# Calculated ionisation energy, electron affinity and minimum direct gap of sheets that contain bromine

Listed here are the ionisation energy, electron affinity and minimum direct gap of 12 sheets that contain bromine, each value calculated with HSE06@PBE in GPAW. The structures used here were relaxed beforehand with r2SCAN+D3(BJ).

```
crystal	form	ionisation energy (eV)	electron affinity (eV)	minimum direct gap (eV)
MoTe4Br	2 layers	5.1	3.750	1.40
CdGeBr6	single layer	7.7	5.140	2.61
AuBr	3 layers	5.7	3.221	2.54
NbSeSBr2	single layer	5.9	3.830	2.05
Nb2SeS3Br4	single layer	5.9	3.614	2.30
InBr3	2 layers	8.1	4.128	3.97
ZrPbBr6	single layer	7.5	3.504	4.03
IrBr3	single layer	6.6	3.480	3.15
Mg4I5Br3	single layer	7.0	2.330	4.72
ZrBrN	3 layers	7.0	3.916	3.13
NbS2Br2	2 layers	5.9	3.418	2.48
CdBr2	5 layers	8.0	3.972	4.00
```

In this table the largest minimum direct gap belongs to Mg4I5Br3, with 4.72 eV, and the smallest minimum direct gap to MoTe4Br, with 1.40 eV. In most pairs of crystals, the one with the higher ionisation energy also has the larger minimum direct gap. One deviation concerns InBr3 and Mg4I5Br3: with 8.1 eV against 7.0 eV, InBr3 has the higher ionisation energy, yet its minimum direct gap, 3.97 eV, is smaller than the 4.72 eV of Mg4I5Br3. The 3 crystals that contain niobium have a mean minimum direct gap of 2.28 eV, the others one of 3.28 eV.